### Table of mean nearest-neighbour distance and density: crystals of space group P-6m2

The mean nearest-neighbour distance and density of 7 crystals of space group P-6m2 were computed with VASP, using MS1, and are shown in the following table. Unlike the other columns, the mean atomic mass is taken from the formula, not from the calculations.

| crystal | mean nearest-neighbour distance (Å) | mean atomic mass (u) | density (g/cm³) |
|---|---|---|---|
| TaPt6Mo | 2.71 | 180.92 | 20.0 |
| TaWCN | 2.19 | 97.70 | 15.2 |
| GeSn | 2.63 | 95.67 | 5.4 |
| SiGe | 2.39 | 50.36 | 3.9 |
| TiTaCN | 2.20 | 63.71 | 9.9 |
| TaRh6Mo | 2.69 | 111.80 | 13.2 |
| TaNbCN | 2.22 | 74.97 | 11.2 |

The density ranges from 3.9 g/cm³ for SiGe to 20.0 g/cm³ for TaPt6Mo. In most cases, the crystals with a higher mean atomic mass are also those with a higher density.

Compare GeSn with TiTaCN. The mean atomic mass of GeSn is higher (95.67 u against 63.71 u), while its density is lower (5.4 g/cm³ against 9.9 g/cm³), contrary to the tendency. Although the atoms of GeSn are heavier than those of TiTaCN, GeSn is the less dense crystal. This is explained by the space its atoms occupy: the volume per atom is 29.155 Å³ for GeSn and 10.736 Å³ for TiTaCN. Since density is mean atomic mass over volume per atom, the larger volume outweighs the heavier atoms.